# Calculated band gaps of crystals that contain bromine

Listed below are 11 crystals that contain bromine together with their band gaps, as calculated with HSE06 in the unnamed code. The mean atomic mass is not a result of the calculations. It follows directly from the chemical formula.

```
crystal         structure  mean atomic mass (u)  band gap (eV)
AgBr            CsCl type                    94            1.3
CsSnBr3  cubic perovskite                    98            3.8
RbBr                Pm-3m                    83            5.2
KBr             CsCl type                    60            5.1
MgBr2           CdI2 type                    61            5.5
BiTeBr               P3m1                   139            1.8
TaBr5                C2/m                    97            3.0
BaBrF              P4/nmm                    79            6.1
NaBr            rock salt                    51            5.3
NH4Br               P-43m                    16            5.5
RbBr            CsCl type                    83            5.2
```

The band gap and the mean atomic mass broadly run against each other: where the band gap is larger, the mean atomic mass is usually lower. Compare BaBrF with NaBr. Although BaBrF has the larger band gap (6.1 eV versus 5.3 eV), its mean atomic mass of 79 u is higher than that of NaBr, which is 51 u. The band gap spans a range from 1.3 eV for AgBr to 6.1 eV for BaBrF.